**Crystals of space group C222_1 that contain phosphorus and their calculated density and lattice parameter a**

For 10 crystals of space group C222_1 that contain phosphorus, the density and lattice parameter a given below were obtained from PBEsol calculations performed with VASP.

\begin{tabular}{lrr}
\hline
crystal & density (g/cm³) & a (Å) \\
\hline
LaP3O9 & 3.4 & 8.64 \\
AlPO4 & 2.2 & 7.19 \\
In3SbP2 & 5.2 & 6.10 \\
In3As2P & 5.3 & 6.02 \\
Al3SbAsP & 3.6 & 5.77 \\
Ga2InP3 & 4.4 & 5.59 \\
AlGaInP3 & 3.9 & 5.58 \\
Al3AsP2 & 2.8 & 5.54 \\
AlGa2AsP2 & 4.0 & 5.52 \\
Al2GaP3 & 2.9 & 5.46 \\
\hline
\end{tabular}

The largest lattice parameter a in the table is that of LaP3O9, at 8.64 Å, whereas Al2GaP3, at 5.46 Å, has the smallest. We find no systematic dependence of the density on the lattice parameter a among these crystals. Comparable values of the lattice parameter a (5.59 Å for Ga2InP3, 5.54 Å for Al3AsP2) are accompanied by distinctly different values of the density (4.4 g/cm³ and 2.8 g/cm³).